Table of maximum zone-centre phonon frequency without LO shift and Poisson's ratio for crystals of three elements

Listed are 13 crystals of three elements. For each, maximum zone-centre phonon frequency without LO shift and Poisson's ratio were calculated with PBE, using the unnamed code.

```
crystal,"max. phonon at Γ, no LO shift (cm⁻¹)",Poisson's ratio
Ni2AuSn (Heusler),184,0.4164
Mg3Te2Se (P3m1),292,0.3368
HfNiO3 (R-3),636,0.3207
NbWMo2 (Cmm2),245,0.3065
Nb3Cr2N5 (C2/m),563,0.2994
In2TeSe (P4/mmm),125,0.2932
GeSnN2 (R-3m),440,0.2921
Li4CdP2 (R-3m),404,0.2823
In2AsP (R3m),289,0.2820
AlInO3 (R3c),656,0.2640
WMoC (I-4m2),742,0.2484
ZrSn3S8 (R-3m),316,0.2431
ZrSnTe (P4/nmm),205,0.2354
```

Poisson's ratio and maximum zone-centre phonon frequency without LO shift show no clear relation in this table.